We calculated the elastic constant C44, volume per atom, Young's modulus and elastic constant C13 of 8 crystals that contain lithium with PET-OMAD-S in UPET. The table gives the values.

| crystal | structure | C44 (GPa) | volume per atom (Å³) | Young's modulus (GPa) | C13 (GPa) |
|---|---|---|---|---|---|
| Li3Zr2Ir3B | R3m | 36.9 | 13.7 | 129.52 | 79.90 |
| Li4Au2GePb | R3m | 20.2 | 16.2 | 56.36 | 33.66 |
| Li2Mg3As2S | P4/mmm | 23.3 | 17.7 | 66.74 | 28.99 |
| LiTlSe2 | I-42d | 17.2 | 26.8 | 31.76 | 26.10 |
| LiPdClO6 | P312 | 5.9 | 10.5 | 75.01 | 15.78 |
| NaLiTe | P4/nmm | 14.8 | 24.4 | 36.15 | 15.06 |
| BaLi2Ga2 | I4/mmm | 11.0 | 23.2 | 36.63 | 14.93 |
| NaCa6LiN2 | P-6m2 | 0.9 | 28.1 | 19.45 | 3.75 |

The elastic constant C13 and the elastic constant C44 mostly rose together: crystals with a higher elastic constant C13 generally showed a higher elastic constant C44. Comparing Li4Au2GePb with Li2Mg3As2S went against the tendency: the elastic constant C13 of Li4Au2GePb was higher (33.66 GPa against 28.99 GPa), yet its elastic constant C44 was lower (20.2 GPa against 23.3 GPa). The highest elastic constant C44 in the table was found for Li3Zr2Ir3B (36.9 GPa), the lowest elastic constant C44 for NaCa6LiN2 (0.9 GPa).